For 7 films with (11-20) faces, the table gives the minimum direct gap and electron affinity. The values come from calculations with revPBE+D3(BJ), carried out in VASP 6.6.1. The crystal structures had been relaxed beforehand with a different method, PBE.

```
crystal,crystal structure,film,minimum direct gap (eV),electron affinity (eV)
MgZnSeS(11-20),P3m1,8.1 Å,2.702,3.373
Zn2SeS(11-20),R3m,4.0 Å,2.703,3.185
AlBAs2(11-20),R3m,3.7 Å,1.512,3.912
Cd2SeS(11-20),P3m1,6.4 Å,1.940,3.908
AlInAs2(11-20),R3m,6.3 Å,0.643,4.565
CaAl2Ge2(11-20),P-3m1,4.2 Å,0.915,3.492
AlGaInAs3(11-20),P3m1,6.3 Å,0.718,4.537
```

- At 2.703 eV, the minimum direct gap of Zn2SeS(11-20) is the largest in the table. At the other end stands AlInAs2(11-20), with 0.643 eV.
- The minimum direct gap mostly falls as the electron affinity rises.
- One exception is AlBAs2(11-20). Its electron affinity of 3.912 eV exceeds the 3.492 eV of CaAl2Ge2(11-20), but its minimum direct gap (1.512 eV) is larger than that of CaAl2Ge2(11-20) (0.915 eV).
- A mean minimum direct gap of 2.448 eV holds for the 3 crystals that contain sulfur. The rest have a mean of 0.947 eV.